For 11 crystals of space group P2_1/m, the table gives formation energy and lattice parameter a. The values come from PW91 calculations run in SIESTA.

| crystal | formation energy (eV/atom) | a (Å) |
|---|---|---|
| ZrHfNiP | -0.988 | 5.2407 |
| ZrHfCuP | -0.811 | 5.2808 |
| Li4H3IO3 | -1.665 | 5.5739 |
| NbNi6Mo | -0.220 | 4.4968 |
| ZrHfCoP | -0.931 | 5.2354 |
| NiIrGe2 | -0.261 | 5.3630 |
| LiSbSe2 | -0.656 | 5.8013 |
| LiSbS2 | -0.722 | 5.5739 |
| Li4H3ClO3 | -1.751 | 5.4195 |
| ZrHfPdP | -0.955 | 5.4530 |
| Li4H3BrO3 | -1.714 | 5.4914 |

Sorting the table by formation energy leaves the lattice parameter a without any clear pattern. The 3 crystals that contain nickel have a mean lattice parameter a of 5.0335 Å, the others one of 5.4787 Å.

The series Li4H3ClO3 5.4195 Å, Li4H3BrO3 5.4914 Å, Li4H3IO3 5.5739 Å replaces one element by the next one down its group. The lattice parameter a grows at each step. The largest lattice parameter a in the table belongs to LiSbSe2, at 5.8013 Å, and the smallest to NbNi6Mo, at 4.4968 Å.

Such calculations leave open whether all of these crystals can be made, since some exist only on paper.